We calculated the Debye temperature and elastic constant C12 of 15 crystals that contain selenium with MACE-MPA-0, using MACE 0.3.16, and the results are given below. Unlike the other columns, the mean atomic mass was fixed by the formula alone.

| crystal | elastic Debye temperature (K) | C12 (GPa) | mean atomic mass (u) |
|---|---|---|---|
| GaInSe3 (R32) | 125.78 | 67.05 | 84.3 |
| AlCuHg2Se4 (I-4) | 185.47 | 43.20 | 100.9 |
| Pd3Se2 (R32) | 189.82 | 56.24 | 95.4 |
| SrEuTeSe (R3m) | 218.90 | 19.95 | 111.5 |
| PtSe2 (Pa-3) | 222.03 | 66.81 | 117.7 |
| MgCdSe2 (P-3m1) | 223.29 | 50.88 | 73.7 |
| MgPbSe2 (R-3m) | 231.41 | 34.42 | 97.4 |
| ZnBeCdSe3 (P3m1) | 245.58 | 40.86 | 70.6 |
| Sr5TeSe4 (I4/m) | 248.21 | 20.17 | 88.2 |
| Cu4TeSe5 (I4/m) | 249.89 | 62.90 | 77.7 |
| AlGaSe3 (R32) | 254.62 | 59.48 | 66.7 |
| Sc2Se2S (P-6m2) | 262.07 | 70.06 | 56.0 |
| Ga2SiSe (I-42d) | 268.06 | 44.21 | 61.6 |
| Sr4SeS3 (Pm-3m) | 307.13 | 18.10 | 65.7 |
| ZnBe3Se2S2 (P3m1) | 432.13 | 53.52 | 39.3 |

Where the Debye temperature was higher, the mean atomic mass was usually lower. A counterexample was PtSe2 compared with GaInSe3. Its Debye temperature of 222.03 K exceeded the 125.78 K of GaInSe3, but its mean atomic mass of 117.7 u was higher than the 84.3 u of GaInSe3. A close match in Debye temperature between PtSe2 and MgCdSe2, 222.03 K and 223.29 K, did not carry over to the mean atomic mass, which was 117.7 u and 73.7 u.